Calculated maximum gap near the Fermi level, defect formation energy and outward shift of the neighbours of iodine vacancies in crystals that contain iodine

The table below gives the maximum gap near the Fermi level, defect formation energy and outward shift of the neighbours for 8 iodine vacancies in crystals that contain iodine, all of them calculated with PBEsol in the unnamed plane-wave code.

\begin{tabular}{lrrrrr}
\hline
crystal & crystal structure & defect & max. gap near the Fermi level (eV) & defect formation energy (eV) & mean outward shift of neighbours (Å) \\
\hline
Mg2AsI & P3m1 & I vacancy, −0.75\% biaxial strain in the (0001) plane, cell of 35 atoms & 1.1 & 3.4 & -0.630 \\
Cs3RbI2Br2 & R-3m & I vacancy, cell of 31 atoms & 3.3 & 3.7 & -0.022 \\
BaScIO2 & Cmcm & I vacancy, cell of 29 atoms & 2.5 & 3.4 & -0.020 \\
K3I2Cl & C2/m & I vacancy, +2.4\% biaxial strain in the (11-20) plane, cell of 23 atoms & 2.9 & 3.7 & -0.016 \\
LaBi2IO4 & P4/mmm & I vacancy, cell of 31 atoms & 1.0 & 2.4 & 0.004 \\
MgCdI4 & – & I vacancy (next to 2 Cd and 1 Mg), sheet, cell of 35 atoms & 2.3 & 2.7 & 0.328 \\
Cs4ZrHfI12 & R-3m & I vacancy (next to 1 Zr), cell of 35 atoms & 1.7 & 2.4 & 0.383 \\
CuAgI2 & P3m1 & I vacancy (next to 1 Ag and 3 Cu), cell of 35 atoms & 0.5 & 3.3 & 2.329 \\
\hline
\end{tabular}

At 2.329 Å, the outward shift of the neighbours of the I vacancy in CuAgI2 is the largest in the table. The smallest outward shift of the neighbours, -0.630 Å, belongs to the I vacancy in Mg2AsI. As a rule, though not without exception, a crystal with a higher defect formation energy has a smaller outward shift of the neighbours here. This does not hold for the I vacancy in CuAgI2 and the I vacancy in LaBi2IO4. Although the I vacancy in CuAgI2 has the higher defect formation energy (3.3 eV against 2.4 eV), its outward shift of the neighbours (2.329 Å) is larger than that of the I vacancy in LaBi2IO4 (0.004 Å).